Below are the Poisson's ratio and effective hole mass for 12 crystals that contain zinc. All values are my own calculations, done with PBEsol in VASP 6.6.1.

| crystal | structure | Poisson's ratio | hole mass (mₑ) |
|---|---|---|---|
| Mg2ZnCdS3O | Pm | 0.3667 | 0.63 |
| MgZnAl4Se8 | F-43m | 0.3092 | 0.55 |
| Zn2BeS3 | R3m | 0.2948 | 0.49 |
| ZnBe3SeS3 | R3m | 0.2529 | 0.43 |
| ZnO | wurtzite | 0.3723 | 0.39 |
| MgZnCd2Te4 | P3m1 | 0.3453 | 0.23 |
| Zn4Te3Se | Pm | 0.3015 | 0.21 |
| MgZn2Al3Sb3Te3 | Cm | 0.2940 | 0.20 |
| Zn3Te2Se | I-4m2 | 0.3024 | 0.18 |
| ZnAlSbTe | R3m | 0.2815 | 0.18 |
| ZnCdSe2 | P-4m2 | 0.3419 | 0.17 |
| LuZnAgP2 | P3m1 | 0.2994 | 0.16 |

Mg2ZnCdS3O has the largest effective hole mass in the table, 0.63 mₑ, and LuZnAgP2 has the smallest effective hole mass, 0.16 mₑ. I see no clear relation between effective hole mass and Poisson's ratio in this table. Among the entries, 3 crystals contain sulfur. Their mean effective hole mass is 0.52 mₑ, while the others average 0.25 mₑ.